## Crystals of space group C2/m compared by Young's modulus, maximum zone-centre phonon frequency without LO shift and bulk modulus

We ran SevenNet-l3i5+D3(BJ) calculations in SevenNet for 15 crystals of space group C2/m, and the table gives their Young's modulus, maximum zone-centre phonon frequency without LO shift and bulk modulus.

```
crystal,Young's modulus (GPa),"max. phonon at Γ, no LO shift (cm⁻¹)",bulk modulus (GPa)
Sc4AlN5,341.9,698.01,213
YSc2In3N6,229.4,588.56,180
Mg4NiO5,267.3,555.49,168
YInN2,215.5,540.57,160
MgHfTiO5,165.9,751.94,156
LaMg2TaO6,108.8,789.30,125
Mg2In2O5,154.2,669.36,121
LaTaPb2O6,97.3,734.94,108
Li2YBiS4,68.8,295.57,51
WMoTeSe3,54.3,319.97,51
Ga3SeS2,37.2,320.96,38
PtSn2Se2S4,53.7,306.01,38
Sb2Te2Se,39.9,184.22,32
Cd3Bi2S2Cl8,28.2,336.22,32
MgCdCl4,28.7,287.41,21
```

The highest maximum zone-centre phonon frequency without LO shift in the table belongs to LaMg2TaO6, at 789.30 cm⁻¹. At the other end is Sb2Te2Se, with 184.22 cm⁻¹. Crystals with a higher maximum zone-centre phonon frequency without LO shift mostly have a higher bulk modulus as well. An exception appears with LaMg2TaO6 (maximum zone-centre phonon frequency without LO shift 789.30 cm⁻¹, bulk modulus 125 GPa) and YSc2In3N6 (maximum zone-centre phonon frequency without LO shift 588.56 cm⁻¹, bulk modulus 180 GPa): the crystal with the higher maximum zone-centre phonon frequency without LO shift, LaMg2TaO6, has the lower bulk modulus. The 5 crystals that contain oxygen have a mean maximum zone-centre phonon frequency without LO shift of 700.21 cm⁻¹. The others average 387.75 cm⁻¹.